**Computed longitudinal speed of sound, transverse speed of sound, effective electron mass and bulk modulus for crystals of space group Cmm2**

The table lists longitudinal speed of sound, transverse speed of sound, effective electron mass and bulk modulus for 12 crystals of space group Cmm2. We compute all values with PBEsol in the unnamed code.

```
crystal	longitudinal speed of sound (km/s)	transverse speed of sound (km/s)	electron mass (mₑ)	bulk modulus (GPa)
YScAg2S4	4.94	2.66	1.16	75.1
Hf2SiGeO8	7.14	4.01	0.61	229.2
Mg2TaSb3O12	6.87	3.85	0.40	174.8
HfSiGeSnO8	7.50	4.14	0.33	231.8
Mg2Sb3AsO12	7.34	4.18	0.27	177.3
Mg2BiSb3O12	6.56	3.66	0.24	161.7
SiGeSn2O8	7.72	4.32	0.23	217.4
BeCd3Se2S2	4.26	2.09	0.14	62.6
MgCd3Se2S2	4.05	1.86	0.13	55.1
ZnCd3Te2S2	3.73	1.79	0.08	52.2
Mg3Zn2Hg3Se8	3.63	1.73	0.07	52.5
ZnCd3Te2Se2	3.51	1.70	0.05	48.5
```

YScAg2S4 has the largest effective electron mass in the table, at 1.16 mₑ, and ZnCd3Te2Se2 the smallest, at 0.05 mₑ. We see a general tendency for a larger effective electron mass to go with a higher bulk modulus.

YScAg2S4 and SiGeSn2O8 do not fit the tendency. With the larger effective electron mass (1.16 mₑ against 0.23 mₑ), YScAg2S4 still has the lower bulk modulus (75.1 GPa against 217.4 GPa). Averaged over the 3 crystals that contain zinc, the effective electron mass is 0.07 mₑ, against 0.39 mₑ for the rest.